**Sheets that contain bromine and their calculated layer spacing, net spin moment per atom and band gap**

The following table summarises the layer spacing, net spin moment per atom and band gap obtained so far for 12 sheets that contain bromine. Every value comes from a calculation with rev-vdW-DF2, run in VASP.

| crystal | form | layer spacing (Å) | net moment per atom (μB) | band gap (eV) |
|---|---|---|---|---|
| CrAsBr | 4 layers | 5.7315 | 0.68 | 0.00 |
| CrBr3 | 3 layers | 6.1021 | 0.75 | 1.38 |
| CrSBr | 2 layers | 8.0547 | 1.00 | 0.34 |
| FeNi2Br6 | 2 layers | 6.1495 | 0.89 | 0.00 |
| NiIBr | 2 layers | 6.2951 | 0.66 | 0.00 |
| TiNiBr2O2 | 2 layers | 8.2174 | 0.33 | 0.00 |
| Cr2Br3Cl3 | 2 layers | 5.9355 | 0.75 | 1.22 |
| FeBr2 | turned 180°, Br over Br | 6.7625 | 1.33 | 0.00 |
| CoNiBr4 | 2 layers | 6.0895 | 0.81 | 0.00 |
| Cr3CoS4Br4 | 2 layers | 7.9880 | 0.75 | 0.00 |
| Fe2PBr | 2 layers | 5.8126 | 1.14 | 0.00 |
| VBr3 | 2 layers | 6.0963 | 0.50 | 0.00 |

Knowing the layer spacing of a crystal in this table tells us little about its net spin moment per atom. Although the layer spacing of CrAsBr (5.7315 Å) is very close to that of Fe2PBr (5.8126 Å), the two differ clearly in net spin moment per atom, with 0.68 μB against 1.14 μB. Among these crystals, TiNiBr2O2 has the largest layer spacing, at 8.2174 Å, while CrAsBr has the smallest, at 5.7315 Å.